Worked example: elastic constant C33 and longitudinal speed of sound for crystals of space group R-3m

The table lists 18 crystals of space group R-3m together with their elastic constant C33 and longitudinal speed of sound. All values were calculated with PET-MAD-S 1.6 in UPET.

```
crystal     C33 (GPa)  longitudinal speed of sound (km/s)
TaSiC2         623.79                               6.686
MgGeN2         480.93                               8.653
Y2Sc2Al3N7     460.89                               8.759
Y2ScInN4       339.27                               7.078
Ti2N           334.40                               7.236
Nb2SiC         303.11                               6.791
Hf8C5          296.10                               4.874
NbMo3          264.23                               5.369
Zn2Au3         166.66                               2.947
CuAuSn         130.70                               3.254
CdSn3S4         87.96                               4.163
KYF4            79.15                               5.216
MgIn            74.18                               3.629
GaInSb2         68.98                               3.489
MgSn2As2        56.81                               3.735
Ba2AuClO2       56.09                               3.277
K4PdPt          24.28                               2.772
Tl2BrCl         22.06                               2.086
```

Next we compare the elastic constant C33 with the longitudinal speed of sound. Crystals with a higher elastic constant C33 mostly have a higher longitudinal speed of sound as well. An example against the trend is Zn2Au3 compared with MgSn2As2. With 166.66 GPa against 56.81 GPa, Zn2Au3 has the higher elastic constant C33. Its longitudinal speed of sound, however, is lower: 2.947 km/s against 3.735 km/s. For Y2Sc2Al3N7 the longitudinal speed of sound is 8.759 km/s, the highest value in the table. For Tl2BrCl it is 2.086 km/s, the lowest value. A calculation like this cannot settle whether a crystal can be made. Several of the crystals here exist only on paper.